### The lattice parameter a, lattice parameter b and band gap of crystals of space group Fddd that contain sulfur from calculation

For 8 crystals of space group Fddd that contain sulfur, the lattice parameter a, lattice parameter b and band gap were computed at the PBE level with VASP. The values are given in the table.

| crystal | a (Å) | b (Å) | band gap (eV) |
|---|---|---|---|
| K2AgSbS4 | 6.46 | 13.75 | 1.51 |
| K2TaAgS4 | 5.97 | 13.52 | 2.49 |
| K2NbAgS4 | 5.94 | 13.51 | 2.16 |
| K2VAgS4 | 5.81 | 13.24 | 1.31 |
| Ag2SO4 | 5.66 | 11.80 | 1.22 |
| Rb2Pd3S4 | 6.22 | 10.94 | 1.25 |
| Na2SO4 | 5.93 | 9.96 | 4.95 |
| LiAuS | 9.01 | 9.14 | 1.58 |

The lattice parameter b ranged from 9.14 Å for LiAuS to 13.75 Å for K2AgSbS4. Within this set of crystals, the lattice parameter a showed no clear dependence on the lattice parameter b. The lattice parameter b increased monotonically down the group in the series K2VAgS4 13.24 Å, K2NbAgS4 13.51 Å, K2TaAgS4 13.52 Å.